**Elastic constant C12, density, longitudinal speed of sound and Debye temperature computed for crystals of space group I4_1md**

For 8 crystals of space group I4_1md, elastic constant C12, density, longitudinal speed of sound and Debye temperature were calculated with r2SCAN using the unnamed plane-wave code and are tabulated below.

<table>
<tr><th>crystal</th><th>C12 (GPa)</th><th>density (g/cm³)</th><th>longitudinal speed of sound (km/s)</th><th>elastic Debye temperature (K)</th></tr>
<tr><td>NbN</td><td>150.91</td><td>8.2</td><td>8.97</td><td>813</td></tr>
<tr><td>TaN</td><td>165.93</td><td>15.0</td><td>6.92</td><td>631</td></tr>
<tr><td>HfGeO4</td><td>36.77</td><td>7.9</td><td>6.82</td><td>552</td></tr>
<tr><td>WMoC</td><td>116.55</td><td>13.1</td><td>6.56</td><td>541</td></tr>
<tr><td>TiWN</td><td>166.70</td><td>11.4</td><td>6.32</td><td>500</td></tr>
<tr><td>TiMoC</td><td>141.57</td><td>6.7</td><td>6.71</td><td>473</td></tr>
<tr><td>LaAlGe</td><td>52.34</td><td>5.6</td><td>5.06</td><td>347</td></tr>
<tr><td>LaIrGe</td><td>65.57</td><td>9.8</td><td>3.93</td><td>199</td></tr>
</table>

In most cases a crystal with a higher Debye temperature also has a higher longitudinal speed of sound. WMoC is an exception: its Debye temperature is higher than that of TiMoC (541 K against 473 K), yet its longitudinal speed of sound is lower (6.56 km/s against 6.71 km/s). Of all entries, NbN has the highest Debye temperature and LaIrGe the lowest Debye temperature, at 813 K and 199 K.